## Calculated maximum atomic spin moments of crystals that contain oxygen

For 10 crystals that contain oxygen, we calculated the maximum atomic spin moments with PBEsol, using VASP. The results are collected in the table below. Unlike the other columns, the mean atomic mass is fixed by the formula and was not calculated.

| crystal | mean atomic mass (u) | max. spin moment of an atom (μB) |
|---|---|---|
| Mg3Mn2CdO6 (Cm) | 32.60 | 4.3 |
| MnCd2SiO6 (Fm-3m) | 40.38 | 2.5 |
| VInO3 (Pnma) | 42.75 | 1.8 |
| HfVO4 (P-42_1m) | 48.90 | 1.0 |
| GdNbO4 (I4_1/a) | 52.36 | 6.8 |
| La2MnCdO6 (R3) | 54.12 | 2.7 |
| HfRuSn2O6 (I4/m) | 61.30 | 1.3 |
| Ba3Fe2SeO5 (P4/mmm) | 62.06 | 3.2 |
| Cs2CuO2 (I4/mmm) | 72.27 | 0.3 |
| TaFePb2O6 (Pmma) | 74.72 | 3.6 |

The maximum atomic spin moment does not follow the mean atomic mass in any evident way here.